**Crystals that contain cobalt: net spin moment per atom, volume per atom and density**

We calculated the net spin moment per atom, volume per atom and density of 10 crystals that contain cobalt. The method was PBEsol, and the program was GPAW.

```
crystal      structure  net moment per atom (μB)  volume per atom (Å³)  density (g/cm³)
Co7Cu             C2/m                       1.4                10.601             9.32
MnCo5Ni2        I4/mmm                       1.4                10.588             9.15
Co3Pd             Pmmm                       1.4                11.692            10.06
CoCu              Pmm2                       0.8                10.940             9.30
YCo4B           P6/mmm                       0.6                11.908             7.80
MnCo2NiB2           Cm                       0.5                 8.577             8.17
TiCo            P4/nmm                       0.5                13.041             6.80
AlCoAu            P3m1                       0.3                14.126            11.08
Hf2CoPt3Si4       C222                       0.1                15.033            12.30
Hf3Co3Si2Ge        P-6                       0.0                14.304            10.85
```

The volume per atom generally decreases with increasing net spin moment per atom. This holds for most, though not necessarily all, of the crystals. The trend does not hold for Co3Pd and MnCo2NiB2. Co3Pd has a larger net spin moment per atom than MnCo2NiB2 (1.4 μB and 0.5 μB). Its volume per atom of 11.692 Å³ is still larger than the 8.577 Å³ of MnCo2NiB2.